## Volume per atom, density and minimum direct gap for a set of crystals that contain scandium

For 10 crystals that contain scandium, the table shows the volume per atom, density and minimum direct gap. These were obtained from SCAN calculations in VASP 6.6.1.

| crystal | structure | volume per atom (Å³) | density (g/cm³) | minimum direct gap (eV) |
|---|---|---|---|---|
| CsScF4 | I-4m2 | 20.250 | 3.5 | 7.2 |
| LuScAl2S6 | P2_1/c | 19.898 | 3.9 | 1.5 |
| ScH2F | P4/mmm | 15.019 | 1.8 | 2.7 |
| Ba2ScTaO6 | Pmm2 | 14.045 | 7.1 | 2.0 |
| LaScO3 | R-3c | 13.288 | 5.8 | 4.7 |
| CuScO2 | R-3m | 12.740 | 4.6 | 2.5 |
| ScAlBi2O6 | R3 | 12.292 | 7.9 | 3.3 |
| LuSc2AlO6 | P-6m2 | 11.935 | 5.4 | 4.0 |
| ScAl2Ga2N5 | R3m | 11.574 | 4.4 | 3.0 |
| LiScO2 | I4_1/amd | 10.087 | 3.5 | 4.5 |

The minimum direct gap of CsScF4 is 7.2 eV, the largest in the table. The minimum direct gap of LuScAl2S6 is 1.5 eV, the smallest. Knowing the minimum direct gap of a crystal here says little about its volume per atom.